**Calculated maximum gap near the Fermi level and maximum shift of a host atom of scandium vacancies**

For each of 9 scandium vacancies, the table gives maximum gap near the Fermi level and maximum shift of a host atom. The values come from calculations with r2SCAN, carried out in the unnamed code.

| crystal | crystal structure | defect | max. gap near the Fermi level (eV) | max. shift of a host atom (Å) |
|---|---|---|---|---|
| Sc2GaInO6 | R3 | Sc vacancy (site 2 of 2), cell of 39 atoms | 2.8 | 0.4 |
| SrSc2O4 | Cmcm | Sc vacancy, cell of 41 atoms | 2.5 | 0.3 |
| LaSc2S4I | P4/mmm | Sc vacancy, cell of 31 atoms | 1.5 | 0.1 |
| ScAlInN3 | P-3m1 | Sc vacancy, cell of 47 atoms | 1.5 | 0.1 |
| Sc3Ga2InN6 | Cm | Sc vacancy (site 2 of 3), cell of 23 atoms | 1.4 | 0.2 |
| Sc6InN7 | C2/m | Sc vacancy (site 3 of 3), cell of 41 atoms | 1.2 | 0.2 |
| YSc4N5 | C2/m | Sc vacancy (site 2 of 2), cell of 49 atoms | 0.7 | 0.2 |
| Sc3AlIn2N6 | P31m | Sc vacancy, cell of 35 atoms | 0.7 | 0.2 |
| Sc2GaInN4 | P3m1 | Sc vacancy (site 2 of 2), cell of 31 atoms | 0.4 | 0.4 |

The data give no consistent trend of maximum shift of a host atom with maximum gap near the Fermi level. Across the table, the maximum gap near the Fermi level ranges from 0.4 eV for the Sc vacancy in Sc2GaInN4 to 2.8 eV for the Sc vacancy in Sc2GaInO6.